Calculations with PBEsol in VASP gave the volume per atom and density of the 13 crystals that contain rhodium shown below. The column of mean atomic mass derives from composition alone.

\begin{tabular}{lrrr}
\hline
crystal & volume per atom (Å³) & density (g/cm³) & mean atomic mass (u) \\
\hline
Pt2Rh (rutile) & 19.61 & 13.92 & 164.4 \\
Au3Rh3Sb2 (R-3m) & 18.18 & 13.05 & 142.9 \\
TiRh3 (Cu3Au type) & 13.71 & 10.80 & 89.1 \\
RhTe (CsCl type) & 18.04 & 10.61 & 115.3 \\
RhGe (P2\_13) & 14.22 & 10.25 & 87.8 \\
MnRh (CsCl type) & 13.36 & 9.81 & 78.9 \\
LaGa2Rh3 (P6/mmm) & 17.16 & 9.47 & 97.8 \\
TiRh (CsCl type) & 14.50 & 8.63 & 75.4 \\
BaRh2As2 (I4/mmm) & 20.81 & 7.87 & 98.6 \\
MgRh (CsCl type) & 14.66 & 7.21 & 63.6 \\
CaRh2P2 (I4/mmm) & 15.30 & 6.68 & 61.6 \\
YAlRh (Pnma) & 18.64 & 6.50 & 72.9 \\
LaRhSi3 (I4mm) & 17.60 & 6.15 & 65.2 \\
\hline
\end{tabular}

The highest density in the table belongs to Pt2Rh (13.92 g/cm³), the lowest to LaRhSi3 (6.15 g/cm³). Where the mean atomic mass is higher, the density is mostly higher too.

Compare BaRh2As2 and RhGe. The mean atomic mass is higher for BaRh2As2 (98.6 u) than for RhGe (87.8 u), while the density is lower for BaRh2As2 (7.87 g/cm³) than for RhGe (10.25 g/cm³). The volume per atom of BaRh2As2 is 20.81 Å³, that of RhGe is 14.22 Å³. Since density is mean atomic mass over volume per atom, the larger volume makes BaRh2As2 less dense than RhGe, despite its heavier atoms.